# Calculated electron affinity and band gap of single layers

Below are the electron affinity and band gap of 13 single layers. The values come from HSE06 calculations done in VASP, not from measurement. We did not relax the structures with the same method: that step was done with r2SCAN.

```
crystal     electron affinity (eV)  band gap (eV)
Zr4TeSe3S4                   5.035            1.0
BAs                          4.006            1.2
ZrSnS4                       6.046            1.2
HfSn3Se2S6                   5.569            1.3
ZrSe2                        4.897            1.3
HfSn2S6                      5.368            1.9
W3Se4S2                      3.577            2.1
SnS2                         4.917            2.5
Ga2SeS                       3.353            3.1
PbO                          1.739            3.5
CoCl2                        3.970            4.1
Zn3CdBr8                     3.148            4.7
Mg2ZnCl6                     2.465            6.5
```

As a rule, the band gap tends to be smaller where the electron affinity is larger. An example that does not fit is HfSn2S6, whose electron affinity (5.368 eV) is larger than that of BAs (4.006 eV), although its band gap (1.9 eV) is larger than that of BAs (1.2 eV). The mean band gap is 1.2 eV among the 3 crystals that contain zirconium and 3.1 eV among all others.